Calculated density of states near the Fermi level and work function for films that contain arsenic

This table collects calculated density of states near the Fermi level and work function for 11 films that contain arsenic. The method throughout is WC, and the program is SIESTA 5.4.2. All structures were first relaxed with PBEsol. Only then were the listed properties calculated, with a different method.

| crystal | crystal structure | film | DOS within 0.2 eV of the Fermi level (states/eV per atom) | work function (eV) |
|---|---|---|---|---|
| CaCoNiAs2(100) | I-4m2 | 4.0 Å | 0.63 | 4.50 |
| CaPd2SbAs(100) | – | 9 Å, Sb at the surface | 0.50 | 4.11 |
| Ti2Rh2BiAs(110) | – | 8 Å, Bi at the surface | 0.48 | 3.92 |
| Nb2AsP(010) | Imm2 | 5.1 Å | 0.92 | 4.22 |
| Ru2AsP(010) | Pmn2_1 | 11.2 Å | 0.81 | 4.57 |
| BaCo2As2(101) | I4/mmm | 7.4 Å | 0.57 | 3.41 |
| LaCo2As2(101) | I4/mmm | 3.7 Å | 0.94 | 4.52 |
| ZrNi4As2(001) | P4_2/mnm | 3.7 Å | 1.00 | 4.51 |
| Mo2AsP(100) | Pmn2_1 | 8.2 Å | 0.76 | 4.25 |
| Mn2BiAs(11-20) | P-6m2 | 5.7 Å | 0.62 | 4.22 |
| RbZrFeAs2(100) | I-4m2 | 8.4 Å | 0.55 | 3.07 |

The work function and the density of states near the Fermi level tend to go together here. Where the work function is larger, the density of states near the Fermi level is mostly higher as well. CaCoNiAs2(100) and Nb2AsP(010) show an exception. The work function is larger for CaCoNiAs2(100) (4.50 eV, against 4.22 eV for Nb2AsP(010)), yet the density of states near the Fermi level of CaCoNiAs2(100) is lower: 0.63 states/eV per atom against 0.92 states/eV per atom. The work function hardly differs between CaCoNiAs2(100) and ZrNi4As2(001), at 4.50 eV and 4.51 eV. Their densities of states near the Fermi level, 0.63 states/eV per atom and 1.00 states/eV per atom, differ clearly.